### Calculated maximum instantaneous d-shell moment and Sommerfeld coefficient across crystals of three elements

The table lists the maximum instantaneous d-shell moment and Sommerfeld coefficient of 9 crystals of three elements, which we calculate with PBEsol+DMFT in w2dynamics 1.1.5 on the bands of Quantum ESPRESSO 7.5. We take the crystal structures as relaxed with PBEsol and do not relax them again. The DMFT results are for the paramagnetic state at 600 K. The mean atomic mass does not come from the calculations but follows from the formula.

| crystal | max. instantaneous moment of a d shell (μB) | mean atomic mass (u) | Sommerfeld coefficient γ (mJ/(K²·mol of atoms)) |
|---|---|---|---|
| TaPdSi (Pnma) | 0.80 | 105.15 | 1.28 |
| BaCo2Ge2 (I4/mmm) | 1.40 | 80.09 | 1.04 |
| Mn3ZnGe2 (P6/mmm) | 2.52 | 62.58 | 11.06 |
| CoPtMo2 (I4/mmm) | 1.76 | 111.48 | 2.65 |
| MgNi2Te3 (P6_322) | 0.99 | 87.42 | 1.80 |
| Mn4Si3Ge (R3) | 2.02 | 47.08 | 6.01 |
| Ni3Ag4Mo (R3m) | 1.81 | 87.94 | 5.14 |
| AgPtMo6 (Pm-3) | 1.78 | 109.83 | 2.05 |
| WMoN2 (P3m1) | 1.75 | 76.95 | 1.50 |

Where the maximum instantaneous d-shell moment is larger, the Sommerfeld coefficient is usually larger too. One exception involves BaCo2Ge2 and TaPdSi. The maximum instantaneous d-shell moment of BaCo2Ge2 is larger (1.40 μB against 0.80 μB), but its Sommerfeld coefficient is smaller (1.04 mJ/(K²·mol of atoms) against 1.28 mJ/(K²·mol of atoms)).